Here we list minimum direct gaps for 6 crystals of space group P3m1 that contain oxygen. The calculations used WC and were run in GPAW. Before these calculations, all structures had been relaxed with PBEsol. The column for mean atomic mass is taken from the formula. No calculation was needed for it.

```
crystal,minimum direct gap (eV),mean atomic mass (u)
MgZnO2,1.70,30.42
MgCd3Sn4O8,0.95,60.27
Ba2NiPtO6,1.10,62.44
MgZn4Cd3O8,0.30,46.94
MgZn2O3,1.19,33.84
RbNaCO3,3.13,28.08
```

The table shows a trend. Where the minimum direct gap is larger, the mean atomic mass is mostly lower. One exception is Ba2NiPtO6. It has a larger minimum direct gap than MgZn4Cd3O8 (1.10 eV against 0.30 eV), but its mean atomic mass is higher (62.44 u against 46.94 u). The largest minimum direct gap belongs to RbNaCO3 (3.13 eV). The smallest minimum direct gap belongs to MgZn4Cd3O8 (0.30 eV).